A survey of longitudinal speed of sound, bulk modulus, maximum zone-centre phonon frequency without LO shift and mean nearest-neighbour distance in crystals of space group P2_1/c

The 11 crystals of space group P2_1/c in the table below are compared by their longitudinal speed of sound, bulk modulus, maximum zone-centre phonon frequency without LO shift and mean nearest-neighbour distance. Every entry is a calculated value, obtained with PET-OMAD-S as implemented in UPET.

| crystal | longitudinal speed of sound (km/s) | bulk modulus (GPa) | max. phonon at Γ, no LO shift (cm⁻¹) | mean nearest-neighbour distance (Å) |
|---|---|---|---|---|
| PdPtTe4 | 3.5 | 89.1 | 171 | 2.7167 |
| HfSe2 | 3.6 | 59.5 | 236 | 2.6574 |
| MgBeTe4 | 3.9 | 50.4 | 299 | 2.6807 |
| Pt2SiGe | 4.4 | 172.6 | 385 | 2.4303 |
| Pt5S4 | 4.4 | 164.6 | 379 | 2.3397 |
| CdP4 | 4.8 | 60.8 | 460 | 2.2751 |
| MgBeSe4 | 4.9 | 64.8 | 333 | 2.4388 |
| OsAsS | 5.6 | 168.5 | 466 | 2.3429 |
| OsP4 | 6.6 | 161.7 | 504 | 2.2166 |
| MgBeS4 | 7.1 | 76.6 | 476 | 2.1973 |
| TiO2 | 8.5 | 199.3 | 773 | 1.9102 |

Crystals with a larger mean nearest-neighbour distance tend, on the whole, to have a lower maximum zone-centre phonon frequency without LO shift. The trend fails for MgBeTe4 against HfSe2: MgBeTe4 leads in mean nearest-neighbour distance (2.6807 Å against 2.6574 Å), but its maximum zone-centre phonon frequency without LO shift is higher (299 cm⁻¹ against 236 cm⁻¹). The mean nearest-neighbour distance increases without interruption in the series MgBeS4 2.1973 Å, MgBeSe4 2.4388 Å, MgBeTe4 2.6807 Å, in which one element descends through its group. The spread in mean nearest-neighbour distance is bounded by TiO2, at 1.9102 Å, and PdPtTe4, at 2.7167 Å.